For 13 crystals that contain boron, we calculated the elastic constant C33, minimum optical phonon frequency and density with PET-OMAD-S, using UPET 0.3.1. The results are collected in the table that follows. One column is different in kind: the mean atomic mass is simply worked out from the formula of each crystal.

| crystal | structure | C33 (GPa) | min. optical phonon at Γ (cm⁻¹) | density (g/cm³) | mean atomic mass (u) |
|---|---|---|---|---|---|
| InB3P4 | R3m | 77.58 | 21.35 | 3.917 | 34 |
| Ag4BN2Cl | P4/mmm | 118.38 | 27.93 | 6.814 | 63 |
| Al2InBSb4 | P3m1 | 122.58 | 20.60 | 5.051 | 83 |
| NaBS2 | R3m | 133.15 | 74.98 | 2.321 | 24 |
| GaCu2BS4 | I-4 | 140.48 | 84.78 | 4.375 | 42 |
| In2B2Sb3P | P3m1 | 149.28 | 30.68 | 5.827 | 81 |
| Ga4BAs5 | R3m | 157.98 | 44.10 | 5.300 | 66 |
| GaBAs2 | P-4m2 | 161.78 | 106.54 | 5.372 | 58 |
| Cu4BN2Cl | P4/mmm | 170.01 | 49.37 | 5.808 | 41 |
| TaWB2 | R-3m | 403.74 | 114.47 | 14.104 | 97 |
| B5As2P2N | R3m | 406.53 | 95.21 | 4.121 | 28 |
| InBN2 | R3m | 529.84 | 192.76 | 6.096 | 38 |
| CrB | I4_1/amd | 559.81 | 184.82 | 6.414 | 31 |

The minimum optical phonon frequency and the elastic constant C33 are broadly linked, in that crystals with a higher minimum optical phonon frequency mostly show a higher elastic constant C33. The tendency does not hold everywhere. Compared with In2B2Sb3P, NaBS2 has a higher minimum optical phonon frequency (74.98 cm⁻¹ against 30.68 cm⁻¹) but a lower elastic constant C33 (133.15 GPa against 149.28 GPa).

A further exception appears with GaCu2BS4 and Ga4BAs5. The minimum optical phonon frequency of GaCu2BS4 is higher, at 84.78 cm⁻¹ compared with 44.10 cm⁻¹ for Ga4BAs5, but its elastic constant C33, 140.48 GPa, is lower than that of Ga4BAs5, which is 157.98 GPa. The highest elastic constant C33 belongs to CrB (559.81 GPa), while InB3P4 has the lowest (77.58 GPa).